Crystals that contain zirconium compared by transverse speed of sound, Young's modulus and density of states near the Fermi level

The table below lists the transverse speed of sound, Young's modulus and density of states near the Fermi level of 9 crystals that contain zirconium, calculated with PBE in Quantum ESPRESSO.

| crystal | structure | transverse speed of sound (km/s) | Young's modulus (GPa) | DOS within 0.2 eV of the Fermi level (states/eV per atom) |
|---|---|---|---|---|
| Zr2CN | P4/mmm | 5.0 | 418.57 | 0.3 |
| Zr2HfN3 | P-3m1 | 4.1 | 384.29 | 0.3 |
| ZrRu3C | Pm-3m | 4.0 | 398.97 | 0.3 |
| ZrHf3N4 | Pm-3m | 3.6 | 387.30 | 0.3 |
| ZrRu | CsCl type | 3.0 | 209.22 | 0.3 |
| ZrIr3 | Cu3Au type | 2.9 | 383.86 | 0.7 |
| ZrIrSi3 | I4mm | 2.1 | 93.62 | 0.4 |
| ZrZn3 | Fm-3m | 2.0 | 78.41 | 0.3 |
| ZrCd3 | Cu3Au type | 2.0 | 83.54 | 0.8 |

A higher transverse speed of sound tends to come with a higher Young's modulus in this table. Zr2HfN3 and ZrRu3C go against this: Zr2HfN3 has a transverse speed of sound of 4.1 km/s and ZrRu3C one of 4.0 km/s, but the Young's modulus is 384.29 GPa for Zr2HfN3 and 398.97 GPa for ZrRu3C, so that of Zr2HfN3 is lower. Splitting the table helps here: 3 crystals contain nitrogen, with a mean transverse speed of sound of 4.2 km/s, against 2.7 km/s for the others.